**Crystals that contain gallium: band gaps**

For 14 crystals that contain gallium, I calculated the band gaps with HSE03 in VASP 6.6.1. The results are in the table below. The structures were not relaxed in these calculations but had been relaxed with PBEsol before. I should add that the mean atomic mass comes from the formula, not from the calculations.

```
crystal        structure  band gap (eV)  mean atomic mass (u)
GaB3SbN3             R3m          3.756                    33
InGaZnO4             R3m          2.704                    45
GaIn3Te4           I-42m          0.000                   116
AlGa3AsP3           Amm2          1.793                    50
AlGaSbAs            P3m1          0.000                    73
GaIr           CsCl type          0.000                   131
Cs4NbGaCl12         R-3m          1.547                    62
AlGaBAs3            P3m1          0.787                    55
AlGaIn2Se4            Pm          1.271                    80
Ga2AsP              P3m1          1.505                    61
GaP          zinc blende          2.096                    50
GaAlN2              P3m1          3.868                    31
GaIn4Sb5            Imm2          0.278                   114
YAl2GaN4            Pmmm          2.722                    34
```

Taking separately the 3 crystals that contain nitrogen, I find a mean band gap of 3.449 eV, compared with 1.089 eV for the other crystals. Crystals with a larger band gap tend, on the whole, to have a lower mean atomic mass. For Cs4NbGaCl12 and AlGaBAs3 the tendency is reversed. The band gap is 1.547 eV for Cs4NbGaCl12 and 0.787 eV for AlGaBAs3, while the mean atomic mass is 62 u and 55 u, so that the mean atomic mass of Cs4NbGaCl12 is higher despite its larger band gap.